Crystals of space group R-3m and their calculated maximum atomic spin moment and density

For 14 crystals of space group R-3m, the table gives the maximum atomic spin moment and density as obtained from LDA calculations carried out with VASP.

```
crystal     max. spin moment of an atom (μB)  density (g/cm³)
CoW                                     0.00           15.732
NiCu                                    0.00            9.741
MnW3                                    1.16           17.485
CoNi3                                   1.54            9.728
Nb4CrN5                                 1.67            8.296
FeIr                                    2.05           16.557
Fe2Pt3                                  2.37           17.226
Er2Al3Cu                                2.40            7.396
MnHgTeSe                                2.57            8.844
NaErS2                                  2.67            5.079
Mn2Co4GeSb                              3.05            9.512
MnCdTeSe                                3.50            7.448
MnZnTeSe                                3.77            7.152
NaSmS2                                  5.16            4.473
```

- Only one element differs between the members of the series MnZnTeSe 3.77 μB, MnCdTeSe 3.50 μB, MnHgTeSe 2.57 μB, moving down a group, and the maximum atomic spin moment decreases throughout.
- As a rule, though not always, a crystal with a higher density has a smaller maximum atomic spin moment.
- The trend does not hold for Fe2Pt3 and NiCu. With 17.226 g/cm³, Fe2Pt3 has the higher density (against 9.741 g/cm³ for NiCu), but its maximum atomic spin moment is larger: 2.37 μB against 0.00 μB.
- Among the entries, 3 crystals contain selenium. Their maximum atomic spin moment averages 3.28 μB, while the others average 2.01 μB.

These results say nothing about whether all of the crystals can be made. A number of them exist only on paper.